Calculated distance to the site's neighbours, gap between filled and empty levels and maximum atomic spin moment for point defects in crystals that contain hafnium

We calculated the distance to the site's neighbours, gap between filled and empty levels and maximum atomic spin moment of 8 point defects in crystals that contain hafnium with r2SCAN in the unnamed code, and the table collects the results.

| crystal | crystal structure | defect | mean distance to neighbours (Å) | gap between filled and empty levels (eV) | max. spin moment of an atom (μB) |
|---|---|---|---|---|---|
| ZrHfSi2O8 | Cm | 25% V | 1.946 | 1.2 | 0.707 |
| HfSiO4 | I4_1/amd | 25% Re | 1.874 | 1.1 | 1.375 |
| HfO2 | P4_2/nmc | 12.5% Co | 1.846 | 1.0 | 3.185 |
| ZrHfTi2O8 | Cmm2 | 25% V | 1.957 | 0.7 | 0.810 |
| Zr2HfTiO8 | I-42m | P-doped, cell of 24 atoms | 2.374 | 0.3 | 0.357 |
| BaHfN2 | P4/nmm | Ge-doped, cell of 32 atoms | 2.561 | 0.0 | 0.318 |
| BaSrHf2O6 | Cmmm | 25% Fe | 1.985 | 0.0 | 3.377 |
| SrHfO3 | Pnma | Sc-doped, cell of 40 atoms | 2.099 | 0.0 | 0.093 |

Crystals with a larger maximum atomic spin moment mostly have a smaller distance to the site's neighbours. For BaSrHf2O6 with 25% Fe and ZrHfSi2O8 with 25% V, the maximum atomic spin moment is 3.377 μB and 0.707 μB, and the distance to the site's neighbours is 1.985 Å and 1.946 Å. Here the crystal with the larger maximum atomic spin moment has the larger distance to the site's neighbours, against the tendency. BaSrHf2O6 with 25% Fe has the largest maximum atomic spin moment in the table, 3.377 μB, and Sc-doped SrHfO3 the smallest, 0.093 μB.